# Calculated density and volume per atom of crystals of three elements

The 13 crystals of three elements in the table below were treated with AM05 in VASP, and their calculated density and volume per atom are listed. The mean atomic mass is not a calculated quantity but follows directly from the chemical formula.

\begin{tabular}{lrrr}
\hline
crystal & density (g/cm³) & mean atomic mass (u) & volume per atom (Å³) \\
\hline
TaNbTe8 (P422) & 7.419 & 129.47 & 28.98 \\
Hg3Se2S (P3m1) & 7.794 & 131.96 & 28.12 \\
Cd4Se3S (Cm) & 5.386 & 89.83 & 27.70 \\
CuAgCl2 (R3m) & 4.607 & 60.58 & 21.83 \\
In12FeOs3 (Amm2) & 9.531 & 125.27 & 21.83 \\
KNi2Se2 (I4/mmm) & 5.342 & 62.89 & 19.55 \\
AlCuS2 (I-42d) & 3.534 & 38.66 & 18.17 \\
PdPtSi2 (Pmc2\_1) & 10.163 & 89.42 & 14.61 \\
CaCN2 (R-3m) & 2.298 & 20.03 & 14.47 \\
SrNbO3 (cubic perovskite) & 5.837 & 45.70 & 13.00 \\
BaTiO3 (cubic perovskite) & 6.088 & 46.64 & 12.72 \\
Al2CoRu (P4/mmm) & 7.236 & 53.49 & 12.28 \\
Ti4CN3 (Pm-3m) & 5.419 & 30.69 & 9.40 \\
\hline
\end{tabular}

TaNbTe8 shows the largest volume per atom (28.98 Å³) and Ti4CN3 the smallest (9.40 Å³). Broadly speaking, the volume per atom follows the mean atomic mass: where one is higher, the other is usually larger. The comparison of Al2CoRu with AlCuS2 runs counter to this trend. Although Al2CoRu has the higher mean atomic mass of the two (53.49 u against 38.66 u), its volume per atom is smaller (12.28 Å³ against 18.17 Å³). A further exception is PdPtSi2: its mean atomic mass of 89.42 u is higher than that of CuAgCl2 (60.58 u), yet its volume per atom, 14.61 Å³, is smaller than the 21.83 Å³ found for CuAgCl2. The 3 crystals that contain selenium have a mean volume per atom of 25.12 Å³, compared with 16.73 Å³ for the remainder.